# Crystals of space group P4/mmm: Fermi velocity and density of states near the Fermi level

The following values of Fermi velocity and density of states near the Fermi level were calculated for 8 crystals of space group P4/mmm with WC, using Quantum ESPRESSO. Prior to these calculations, the structures were relaxed with r2SCAN. Unlike the other columns, the mean atomic mass follows directly from the formula.

| crystal | mean Fermi velocity (×10⁵ m/s) | DOS within 0.2 eV of the Fermi level (states/eV per atom) | mean atomic mass (u) |
|---|---|---|---|
| FeNiPt2 | 3.34 | 0.839 | 126.17 |
| TaVRu2 | 3.47 | 0.964 | 108.51 |
| ZnPbTeS | 5.32 | 0.370 | 108.06 |
| ZrTiN2 | 7.34 | 0.416 | 41.78 |
| TiVCN | 4.79 | 0.524 | 31.21 |
| LiCdH2 | 9.13 | 0.172 | 30.34 |
| LiZnH2 | 9.23 | 0.154 | 18.58 |
| LiMgH2 | 6.52 | 0.210 | 8.32 |

As a rule, though with exceptions, the crystals with a higher density of states near the Fermi level have a lower Fermi velocity. TaVRu2 and FeNiPt2 run against this tendency: TaVRu2 has the higher density of states near the Fermi level (0.964 states/eV per atom against 0.839 states/eV per atom), yet its Fermi velocity is higher (3.47 ×10⁵ m/s against 3.34 ×10⁵ m/s). For the 3 crystals that contain hydrogen, the mean density of states near the Fermi level is 0.179 states/eV per atom. For the remaining crystals it is 0.623 states/eV per atom. Of the crystals listed, TaVRu2 has the highest density of states near the Fermi level (0.964 states/eV per atom) and LiZnH2 the lowest density of states near the Fermi level (0.154 states/eV per atom).